For 17 crystals of space group I4/mmm, Young's modulus, mean nearest-neighbour distance and formation energy were calculated with PET-OMAD-S using UPET. The results are given below.

| crystal | Young's modulus (GPa) | mean nearest-neighbour distance (Å) | formation energy (eV/atom) |
|---|---|---|---|
| Sc4AlN5 | 390.1 | 2.136 | -1.8871 |
| YSc2GaN4 | 295.0 | 2.171 | -1.4504 |
| Y3InN4 | 249.2 | 2.383 | -1.3508 |
| Zr2Hf2C3N | 391.3 | 2.300 | -1.2750 |
| Lu3InN4 | 280.4 | 2.315 | -1.1674 |
| TaNb3C2N2 | 401.1 | 2.198 | -0.9096 |
| Hf6TaWC8 | 410.3 | 2.239 | -0.8476 |
| HfPd2 | 133.7 | 2.770 | -0.8114 |
| Zr4P4C | 47.8 | 2.439 | -0.5680 |
| Sc2GaC2 | 232.8 | 2.036 | -0.4387 |
| Ag3BrCl2 | 24.2 | 2.696 | -0.3981 |
| TiMo2 | 175.5 | 2.678 | -0.1720 |
| Al2Cu | 52.2 | 2.603 | -0.1064 |
| YIn2BN4 | 144.4 | 1.872 | -0.0980 |
| AlAg8 | 103.5 | 2.822 | -0.0373 |
| AgTeSe2 | 54.0 | 2.793 | -0.0190 |
| Te5Se3 | 40.6 | 2.969 | 0.0275 |

Hf6TaWC8 has the highest Young's modulus, at 410.3 GPa. Ag3BrCl2 has the lowest, at 24.2 GPa. The data show a tendency for Young's modulus to decrease as formation energy increases: entries with a higher formation energy mostly have a lower Young's modulus. YIn2BN4 and Zr4P4C do not follow this tendency. YIn2BN4 has the higher formation energy (-0.0980 eV/atom against -0.5680 eV/atom), but its Young's modulus is higher (144.4 GPa against 47.8 GPa). The mean Young's modulus is 307.4 GPa among the 7 crystals that contain nitrogen and 127.5 GPa among the rest. These calculations do not show whether all of these crystals can be made. Some of them exist only on paper.